Below are 10 crystals that contain nitrogen with their density of states near the Fermi level, density, band gap and volume per atom. All values were calculated in the unnamed code at the r2SCAN+D3(BJ) level.

| crystal | structure | DOS within 0.2 eV of the Fermi level (states/eV per atom) | density (g/cm³) | band gap (eV) | volume per atom (Å³) |
|---|---|---|---|---|---|
| MoN | P6_3/mmc | 0.35 | 9.234 | 0.0 | 9.887 |
| HfTi3N4 | I4/mmm | 0.40 | 7.865 | 0.0 | 9.979 |
| Sc2VN3 | P-3m1 | 0.27 | 4.994 | 0.0 | 10.134 |
| TiTaNb2N4 | P3m1 | 0.26 | 9.535 | 0.0 | 10.245 |
| TiNbCN | P4/mmm | 0.37 | 6.706 | 0.0 | 10.325 |
| HfTi2CN2 | I4/mmm | 0.36 | 8.330 | 0.0 | 10.441 |
| CdSiN2 | P-6m2 | 0.38 | 5.559 | 0.0 | 12.585 |
| LiNbNCl | P-6m2 | 0.50 | 4.779 | 0.0 | 12.970 |
| CaGaN | P4/nmm | 0.14 | 4.396 | 0.0 | 15.587 |
| Al2InAsN2 | P3m1 | 0.10 | 4.804 | 0.0 | 15.652 |

TiTaNb2N4 has the highest density, at 9.535 g/cm³. CaGaN has the lowest, at 4.396 g/cm³. Where the density is higher, the volume per atom tends to be smaller. The trend fails for HfTi2CN2 and Sc2VN3. Although the density of HfTi2CN2 is higher (8.330 g/cm³, against 4.994 g/cm³), its volume per atom is larger, at 10.441 Å³ against 10.134 Å³. The larger volume per atom of HfTi2CN2 would lower its density, but its average atomic mass of 52.37 u, against 30.48 u for Sc2VN3, more than makes up for it. Hence HfTi2CN2 is the denser. The 4 crystals that contain titanium have a mean density of 8.109 g/cm³, the others one of 5.628 g/cm³. Matching density does not mean matching volume per atom here. LiNbNCl (4.779 g/cm³) has a volume per atom of 12.970 Å³, Al2InAsN2 (4.804 g/cm³) one of 15.652 Å³. Bear in mind that some of these crystals exist only on paper. Calculations like these do not show whether they can be made.